## Crystals of space group P3m1 that contain nitrogen: calculated densities

The following table summarises calculated densities for 18 crystals of space group P3m1 that contain nitrogen, obtained with PBE in Quantum ESPRESSO 7.5. Unlike the other columns, the mean atomic mass does not come from the calculations. It is fixed by the formula of each crystal.

```
crystal     density (g/cm³)  mean atomic mass (u)
ScInBiN               6.978                 95.69
In3SbPN               5.534                 85.20
GaInAsN               5.778                 68.37
Zr3Hf2NbN6            9.521                 67.30
Zr2HfCN2              9.018                 66.83
VWCN                 11.159                 65.20
WMo7N8                9.922                 60.47
La3Sc2InN6            6.405                 58.79
Nb2CN                 6.420                 52.96
ScGaAsN               4.570                 50.90
YGa5N6                5.650                 43.46
ZrTi3Nb2N6            6.695                 42.06
AlGa2P2N              3.874                 40.40
YAl2InN4              4.710                 39.21
ScAl2Ga3N6            4.583                 32.68
Ga2B3SbN6             5.477                 31.47
Al2InBN4              4.541                 29.45
AlGa2B3N6             4.533                 23.57
```

The two ends of the range in density are marked by VWCN, with 11.159 g/cm³, and by AlGa2P2N, with 3.874 g/cm³. On the whole, the mean atomic mass follows the density, with crystals of higher density mostly showing a higher mean atomic mass. Comparing WMo7N8 with In3SbPN shows a departure from the tendency: WMo7N8 has the higher density (9.922 g/cm³ versus 5.534 g/cm³) but the lower mean atomic mass (60.47 u versus 85.20 u). Although the atoms of In3SbPN are heavier than those of WMo7N8, In3SbPN is the less dense of the two. This is because its volume per atom is larger, 25.563 Å³ compared with 10.120 Å³, and density is mean atomic mass divided by volume per atom. Separating the table into the 3 crystals that contain carbon and the rest gives mean values of the density of 8.866 g/cm³ and 5.918 g/cm³ respectively. For In3SbPN and Ga2B3SbN6, the density takes almost the same value (5.534 g/cm³ and 5.477 g/cm³), whereas the mean atomic mass clearly does not (85.20 u and 31.47 u).

The densities from PBE are usually slightly too low, since the volumes it gives are slightly larger than measured ones.